What you see in the table are the minimum direct gaps of 6 crystals with the antifluorite structure, calculated with PBEsol using PySCF. These calculations use structures that were relaxed with a different method, r2SCAN. Unlike the other columns, the mean atomic mass is fixed by the formula alone.

| crystal | minimum direct gap (eV) | mean atomic mass (u) |
|---|---|---|
| Rb2Te | 2.030 | 99.5 |
| K2Te | 2.086 | 68.6 |
| Rb2Se | 2.173 | 83.3 |
| Rb2O | 2.236 | 62.3 |
| Li2S | 4.083 | 15.3 |
| Li2O | 5.353 | 10.0 |

The minimum direct gap is largest for Li2O (5.353 eV) and smallest for Rb2Te (2.030 eV). The minimum direct gap and the mean atomic mass mostly pull in opposite directions here. Where the minimum direct gap is larger, the mean atomic mass is usually lower. One pair that breaks the pattern is Rb2Se and K2Te. The minimum direct gap of Rb2Se is 2.173 eV and that of K2Te is 2.086 eV, yet the mean atomic mass of Rb2Se, 83.3 u, is higher than the 68.6 u of K2Te. Averaged over the 3 crystals that contain rubidium, the minimum direct gap is 2.146 eV. Over the remaining crystals it is 3.841 eV.